# Table of density and volume per atom for crystals that contain silver

We calculated the density and volume per atom of 10 crystals that contain silver with PBE, using the unnamed code, and collected the results in this table. The mean atomic mass column comes straight from the chemical formula, not from the calculations.

| crystal | structure | density (g/cm³) | volume per atom (Å³) | mean atomic mass (u) |
|---|---|---|---|---|
| AgW | rock salt | 12.73 | 19.0 | 145.86 |
| Ag2Au | cubic Laves | 12.14 | 18.8 | 137.57 |
| Ag3Sb2 | R-3m | 7.62 | 24.7 | 113.43 |
| AgAs2 | I4/mmm | 6.89 | 20.7 | 85.90 |
| Sr6MgAg | R-3m | 2.76 | 49.5 | 82.24 |
| Ag4BrCl3 | C2/m | 5.62 | 22.8 | 77.22 |
| AgCl | Imm2 | 5.39 | 22.1 | 71.66 |
| AgSi | R-3m | 6.77 | 16.7 | 67.98 |
| AgSi2 | P4/mmm | 3.65 | 24.9 | 54.68 |
| Na2Ag | P6/mmm | 3.45 | 24.7 | 51.28 |

- The volume per atom ranges from 16.7 Å³ for AgSi up to 49.5 Å³ for Sr6MgAg.
- On the whole, a larger volume per atom goes along with a lower density in this table.
- Compare Ag3Sb2 with AgCl. Although the volume per atom of Ag3Sb2 is larger (24.7 Å³ against 22.1 Å³), its density is higher, at 7.62 g/cm³ against 5.39 g/cm³.
- The mean atomic mass explains why Ag3Sb2 is denser than AgCl despite its larger volume per atom: 113.43 u for Ag3Sb2 against 71.66 u for AgCl. With density equal to mean atomic mass over volume per atom, the higher mass wins out over the extra volume.